Results for crystals that contain copper: elastic constant C12, density and elastic constant C44

I computed the elastic constant C12, density and elastic constant C44 of 10 crystals that contain copper at the EAM level with LAMMPS, and the table below summarizes the values.

| crystal | structure | C12 (GPa) | density (g/cm³) | C44 (GPa) |
|---|---|---|---|---|
| CuPt8 | I4/mmm | 205.54 | 20.6 | 92 |
| CoCuPt2 | I-4m2 | 196.99 | 16.6 | 88 |
| Co2Ni3Cu2 | R3m | 109.36 | 8.9 | 60 |
| CuAgPt2 | Heusler | 155.11 | 16.2 | 53 |
| Co5CuPt2 | P3m1 | 171.09 | 12.9 | 52 |
| Co5Cu3 | P-6m2 | 134.40 | 8.8 | 47 |
| AlCo3Cu4 | P3m1 | 89.22 | 7.9 | 31 |
| TiAl2Cu | R3m | 68.07 | 4.3 | 27 |
| Cu6Au | R-3m | 100.10 | 10.7 | 27 |
| AlCu2Pt | P-3m1 | 115.26 | 11.0 | 19 |

Of the crystals in the table, CuPt8 has the highest elastic constant C12 (205.54 GPa) and TiAl2Cu the lowest (68.07 GPa). In general, the elastic constant C12 is higher where the density is higher, though not in every case.

For Cu6Au and Co5Cu3, the trend is reversed: Cu6Au has the higher density of the two (10.7 g/cm³ and 8.8 g/cm³), but the elastic constant C12 of Cu6Au (100.10 GPa) is lower than that of Co5Cu3 (134.40 GPa). The 5 crystals that contain platinum have a mean elastic constant C12 of 168.80 GPa, compared with 100.23 GPa for the others.